The table lists the volume per atom, density of states near the Fermi level, degree of spin polarisation near the Fermi level and maximum atomic spin moment of 11 crystals of space group P4/mmm that contain palladium, calculated with PBEsol in the unnamed plane-wave code.

| crystal | volume per atom (Å³) | DOS within 0.2 eV of the Fermi level (states/eV per atom) | degree of spin polarisation (%) | max. spin moment of an atom (μB) |
|---|---|---|---|---|
| Ni6PdPt | 11.61 | 1.6 | 68.6 | 0.771 |
| FePdPt2 | 14.23 | 1.1 | 38.4 | 3.255 |
| FePd | 13.18 | 0.6 | 57.0 | 2.904 |
| Fe5Pd4Pt | 13.25 | 0.6 | 52.7 | 2.939 |
| Mn2NiPd | 13.10 | 0.6 | 45.5 | 3.558 |
| Fe2PdRu | 13.04 | 1.6 | 25.3 | 2.829 |
| Mn4Co3Pd | 11.94 | 0.8 | 70.0 | 3.381 |
| CoNi6Pd | 10.97 | 1.4 | 74.0 | 1.812 |
| Fe4CoPd5 | 13.10 | 0.8 | 62.2 | 2.907 |
| Ni5Pd2Pt | 12.15 | 1.6 | 71.8 | 0.781 |
| Fe5Co4Pd | 11.46 | 0.7 | 62.9 | 2.853 |

Crystals with a larger volume per atom tend to have a lower degree of spin polarisation near the Fermi level. A counterexample is FePd, whose volume per atom of 13.18 Å³ is larger than the 13.04 Å³ of Fe2PdRu, while its degree of spin polarisation near the Fermi level, 57.0 %, is higher than the 25.3 % found for Fe2PdRu. A further exception is Ni5Pd2Pt. Its volume per atom of 12.15 Å³ is larger than that of Fe5Co4Pd (11.46 Å³), yet its degree of spin polarisation near the Fermi level of 71.8 % is higher than the 62.9 % of Fe5Co4Pd. In the table, the largest volume per atom belongs to FePdPt2 (14.23 Å³) and the smallest volume per atom to CoNi6Pd (10.97 Å³).